### The minimum direct gaps of crystals that contain zirconium

We calculated the minimum direct gaps of 16 crystals that contain zirconium. The method was r2SCAN, and the program was VASP 6.6.1. The results fill the table below. A separate method, PBEsol, was used earlier to relax the crystal structures. The mean atomic mass is not a calculated result. It follows directly from each formula.

| crystal | structure | mean atomic mass (u) | minimum direct gap (eV) |
|---|---|---|---|
| CaZrCo2O6 | R32 | 34.52 | 1.001 |
| Zr3HfS8 | Amm2 | 59.05 | 1.239 |
| Zr2HfSnS8 | I-4 | 61.34 | 1.460 |
| ZrGeO4 | P-4m2 | 37.98 | 1.595 |
| Zr2SN2 | Immm | 48.50 | 2.082 |
| ZrHfTi2O8 | P-4m2 | 41.12 | 2.824 |
| PbZrO3 | Pnma | 69.28 | 3.127 |
| ZrHfTi2O8 | Pm | 41.12 | 3.523 |
| Sr2ZrTiO6 | Amm2 | 41.03 | 3.527 |
| ZrHfO4 | P4/mmm | 55.62 | 3.969 |
| ZrGeO4 | I-4m2 | 37.98 | 3.988 |
| SrZrO3 | Cmcm | 45.37 | 4.136 |
| BaCaZr2O6 | Pmm2 | 45.59 | 4.138 |
| Sr2ZrHfO6 | P4mm | 54.09 | 4.381 |
| Sr2ZrHfO6 | I4/m | 54.09 | 4.543 |
| Zr3HfO8 | I-42m | 48.35 | 4.719 |

Zr3HfO8 has the largest minimum direct gap in the table, at 4.719 eV. CaZrCo2O6 has the smallest, at 1.001 eV. In this set, the minimum direct gap does not track the mean atomic mass. The two seem unrelated.